# Density of states near the Fermi level, volume per atom, density of states at the Fermi level and density calculated for crystals of three elements

We consider 9 crystals of three elements. Their density of states near the Fermi level, volume per atom, density of states at the Fermi level and density were calculated at the r2SCAN level with the unnamed plane-wave code and are listed in the table.

| crystal | structure | DOS within 0.2 eV of the Fermi level (states/eV per atom) | volume per atom (Å³) | DOS at the Fermi level (states/eV per atom) | density (g/cm³) |
|---|---|---|---|---|---|
| TaAlRu2 | Heusler | 0.015 | 14.513 | 0.01 | 11.73 |
| WSiGe | I4mm | 0.102 | 14.225 | 0.08 | 11.07 |
| HfTiN2 | P4/mmm | 0.400 | 10.670 | 0.40 | 9.90 |
| MoSiGe | I4mm | 0.083 | 14.189 | 0.07 | 7.67 |
| ScNbC2 | R-3m | 0.138 | 11.772 | 0.14 | 5.71 |
| Ga2PN | P3m1 | 0.059 | 15.600 | 0.07 | 4.91 |
| MgCuO2 | P-6m2 | 0.436 | 10.823 | 0.36 | 4.60 |
| Al2SbP | R-3m | 0.332 | 19.554 | 0.33 | 4.39 |
| YAl2Si2 | P-3m1 | 0.306 | 20.023 | 0.31 | 3.30 |

The density of states at the Fermi level and the density of states near the Fermi level broadly rise together: a higher density of states at the Fermi level usually goes with a higher density of states near the Fermi level. Compared with MgCuO2, HfTiN2 has a higher density of states at the Fermi level (0.40 states/eV per atom versus 0.36 states/eV per atom) but a density of states near the Fermi level that is lower (0.400 states/eV per atom versus 0.436 states/eV per atom), contrary to the general tendency. Of all entries, HfTiN2 shows the highest density of states at the Fermi level and TaAlRu2 the lowest, at 0.40 states/eV per atom and 0.01 states/eV per atom respectively.